## The transverse speed of sound and elastic constant C13 of crystals that contain nitrogen

The table below holds the transverse speed of sound and elastic constant C13 of 8 crystals that contain nitrogen. All values were calculated with PET-MAD-S 1.6+D3(BJ) in UPET 0.3.1.

```
crystal,transverse speed of sound (km/s),C13 (GPa)
YSc4N5 (I4/m),5.8,78.6
ZnSiN2 (R3m),4.5,99.8
GaN (wurtzite),4.2,95.0
YSc4N5 (I4/mmm),5.8,76.3
InN (wurtzite),2.8,95.2
ScGaInN3 (P3m1),4.0,113.0
Sn3N4 (P6_3/m),2.3,73.6
Al2InP2N (P3m1),3.3,62.6
```

Of the crystals listed, ScGaInN3 has the highest elastic constant C13, at 113.0 GPa, and Al2InP2N the lowest elastic constant C13, at 62.6 GPa. No clear relation between elastic constant C13 and transverse speed of sound emerges from the table. The elastic constant C13 hardly separates GaN from InN, at 95.0 GPa and 95.2 GPa, while the transverse speed of sound does, at 4.2 km/s and 2.8 km/s.